# Crystals of space group P4/mmm: minimum direct gaps

For 13 crystals of space group P4/mmm, the table gives the minimum direct gaps as calculated with RPBE in SIESTA. Before these calculations, we relax the crystal structures with PBE. The formula gives the mean atomic mass directly, independent of the calculations.

| crystal | mean atomic mass (u) | minimum direct gap (eV) |
|---|---|---|
| Ba2SrHf3O9 | 69.45 | 3.9 |
| Ba2ZrHfO6 | 64.04 | 3.5 |
| La2LuAlO6 | 57.58 | 1.4 |
| Ba2SrSn3O9 | 57.49 | 1.1 |
| Ba2TiSnO6 | 53.72 | 2.6 |
| CsLaNb2O7 | 51.78 | 1.8 |
| Ba2ZrTiO6 | 50.97 | 2.3 |
| Sr2ZrSnO6 | 48.12 | 2.7 |
| BaCaZr2O6 | 45.59 | 3.5 |
| La2ScAlO6 | 44.58 | 3.0 |
| BaSrTi2O6 | 41.67 | 2.0 |
| LaYSc2O6 | 41.37 | 2.6 |
| LaYAl2O6 | 37.78 | 3.3 |

The minimum direct gap ranges from 1.1 eV for Ba2SrSn3O9 to 3.9 eV for Ba2SrHf3O9. The minimum direct gap does not follow the mean atomic mass in any clear way across these crystals.